### Computed lattice parameter a and isotopically pure lattice thermal conductivity at 300 K for a set of crystals of space group P-4m2

Listed here are 13 crystals of space group P-4m2 together with their lattice parameter a and isotopically pure lattice thermal conductivity at 300 K, as calculated in the unnamed code at the PBEsol level.

```
crystal     a (Å)  lattice thermal conductivity at 300 K, single isotopes (W/(m K))
AlGaIn2As4  4.158                                                             15.98
HgZnTe2     4.434                                                              2.38
AlGaIn2Sb4  4.482                                                             11.50
ZnSnSb2     4.466                                                             12.18
CdZnS2      3.928                                                             16.03
Mg4Te3Se    4.477                                                              7.07
Zn3CdS4     3.854                                                             14.44
Cd4Te3Se    4.526                                                              4.65
Zn4Te3Se    4.223                                                             12.37
AlGaIn2P4   4.000                                                             35.60
Ga3AsP2     3.897                                                             34.78
InCuTe2     4.382                                                              9.22
ZnCdO2      3.355                                                             17.72
```

The highest isotopically pure lattice thermal conductivity at 300 K here belongs to AlGaIn2P4 (35.60 W/(m K)), and the lowest to HgZnTe2 (2.38 W/(m K)). The lattice parameter a and the isotopically pure lattice thermal conductivity at 300 K tend to move in opposite directions across the table. Compare AlGaIn2Sb4 and HgZnTe2: the isotopically pure lattice thermal conductivity at 300 K is higher for AlGaIn2Sb4 (11.50 W/(m K) as opposed to 2.38 W/(m K)), yet the lattice parameter a of AlGaIn2Sb4 is larger, at 4.482 Å against 4.434 Å. Among the 4 crystals that contain gallium, the isotopically pure lattice thermal conductivity at 300 K averages 24.46 W/(m K). Among the remaining crystals it averages 10.67 W/(m K).